# Crystals that contain carbon: formation energy, shear modulus, bulk modulus and density

The formation energy, shear modulus, bulk modulus and density of 20 crystals that contain carbon are given in the table below. None of these values is measured: each was calculated with PET-OMat-S in UPET 0.3.1.

| crystal | structure | formation energy (eV/atom) | shear modulus (GPa) | bulk modulus (GPa) | density (g/cm³) |
|---|---|---|---|---|---|
| Ta2W3CN4 | Amm2 | -0.58 | 191 | 352.07 | 15.299 |
| Ta4CN | P2_1/m | -0.75 | 105 | 247.95 | 15.117 |
| Ta2GaC | R3m | -0.54 | 107 | 190.90 | 12.767 |
| Ta2SiC | R-3m | -0.39 | 32 | 197.04 | 11.860 |
| TaNbC | Pm | -0.57 | 100 | 219.76 | 11.199 |
| ZrHf3Nb2C3N3 | Pm | -1.28 | 150 | 247.21 | 10.371 |
| Hf2SiC3 | Cm | 0.21 | 102 | 186.15 | 9.519 |
| Sc2Co3Ru3C2 | P-4m2 | -0.29 | 112 | 209.86 | 7.952 |
| Mn4BC | Pbcm | -0.17 | 105 | 249.11 | 7.722 |
| ZrNb3C2N2 | P3m1 | -0.91 | 134 | 267.82 | 7.651 |
| Sn6C5 | C2/m | 1.17 | 63 | 89.56 | 7.498 |
| HfSi3Ge2C2 | Pm | 0.01 | 64 | 116.79 | 5.885 |
| SiGe2C5 | I-42m | 0.43 | 197 | 221.57 | 4.875 |
| Si5Ge4PbC2 | Cm | 0.32 | 54 | 81.87 | 4.818 |
| Si5Ge3SnC3 | Cm | 0.29 | 69 | 104.93 | 4.332 |
| Al2TeC | R3m | 0.03 | 34 | 58.79 | 4.134 |
| VAlSiC | R3m | -0.18 | 85 | 151.68 | 4.097 |
| Si6SnC | Cm | 0.21 | 53 | 90.47 | 3.310 |
| CaBe2CS | P3m1 | -0.55 | 70 | 92.79 | 2.625 |
| MgZnC2N4 | I2_12_12_1 | -0.39 | 19 | 63.77 | 2.522 |

There is a general tendency for the bulk modulus to be higher where the density is higher. One exception concerns Ta2GaC and ZrNb3C2N2. The density is higher for Ta2GaC (12.767 g/cm³) than for ZrNb3C2N2 (7.651 g/cm³), while the bulk modulus of Ta2GaC, at 190.90 GPa, is lower than that of ZrNb3C2N2, at 267.82 GPa. Another case that does not fit is Ta2SiC against Mn4BC. Although Ta2SiC has the higher density, at 11.860 g/cm³ rather than 7.722 g/cm³, its bulk modulus of 197.04 GPa is lower than the 249.11 GPa calculated for Mn4BC. Ta2W3CN4 comes out with the highest density in the table, 15.299 g/cm³, whilst MgZnC2N4 has the lowest density, 2.522 g/cm³.